### Calculated density of states near the Fermi level, distance to the site's neighbours and change in volume per atom of boron-doped crystals

The table below lists the density of states near the Fermi level, distance to the site's neighbours and change in volume per atom of 9 boron-doped crystals, all calculated with PBEsol in GPAW 26.7.0.

```
crystal,crystal structure,defect,DOS within 0.4 eV of the Fermi level (states/eV per atom),mean distance to neighbours (Å),change in volume (%)
Al,P6_3/mmc,"B-doped, +2% biaxial strain in the (0001) plane, cell of 36 atoms",0.411,2.9506,-0.188
GeC,rock salt,"B-doped, cell of 32 atoms",0.351,2.2232,1.228
SiP2,Pa-3,"B-doped, cell of 24 atoms",0.214,2.0839,-1.841
MoSi4C5,P3m1,"B-doped, cell of 40 atoms",0.200,1.7436,-1.708
Si3C,R-3m,"B-doped, cell of 32 atoms",0.175,2.0281,1.776
SiGe7,R3,"B-doped, cell of 32 atoms",0.168,2.1255,-2.809
Ge3Sn2C,P3m1,"B-doped, cell of 24 atoms",0.133,2.0648,0.065
Ge3C,P-4m2,"B-doped, cell of 32 atoms",0.112,2.1103,0.638
Ge,diamond,"B-doped, cell of 54 atoms",0.080,2.1532,-1.984
```

The change in volume per atom does not follow the density of states near the Fermi level in any obvious way here.